For 10 crystals of three elements, effective hole mass, effective electron mass and band gap were calculated with PBE+D3, using VASP. The table gives the results. Geometries were taken from PBEsol relaxations done before these calculations.

| crystal | structure | hole mass (mₑ) | electron mass (mₑ) | band gap (eV) |
|---|---|---|---|---|
| AlGa5N6 | P3m1 | 0.5 | 0.2 | 2.180 |
| Sr3PCl3 | Pm-3m | 0.4 | 0.4 | 1.548 |
| Sr3SbCl3 | Pm-3m | 0.3 | 0.4 | 1.560 |
| ZnSiN2 | R-3m | 0.7 | 0.4 | 2.312 |
| CsPbI3 | I4/mcm | 0.2 | 0.2 | 1.405 |
| Sr3NCl3 | Pm-3m | 0.5 | 0.4 | 1.146 |
| Si3PbC4 | P-43m | 0.6 | 0.5 | 2.067 |
| Sr3AsCl3 | Pm-3m | 0.4 | 0.4 | 1.550 |
| Zn2SeS | R3m | 0.3 | 0.1 | 1.554 |
| BaCaF4 | R-3m | 3.5 | 0.5 | 6.565 |

BaCaF4 has the largest band gap in the table, 6.565 eV. Sr3NCl3 has the smallest, 1.146 eV. As a rule, where the band gap is larger, the effective hole mass is larger too.

Against the trend, Sr3SbCl3 has a larger band gap than Sr3NCl3, 1.560 eV against 1.146 eV, and an effective hole mass that is smaller, 0.3 mₑ against 0.5 mₑ. Only one element changes in the series Sr3NCl3 1.146 eV, Sr3PCl3 1.548 eV, Sr3AsCl3 1.550 eV, Sr3SbCl3 1.560 eV. The band gap rises at every step down the group.

Calculated with PBE+D3, band gaps are mostly smaller than measured.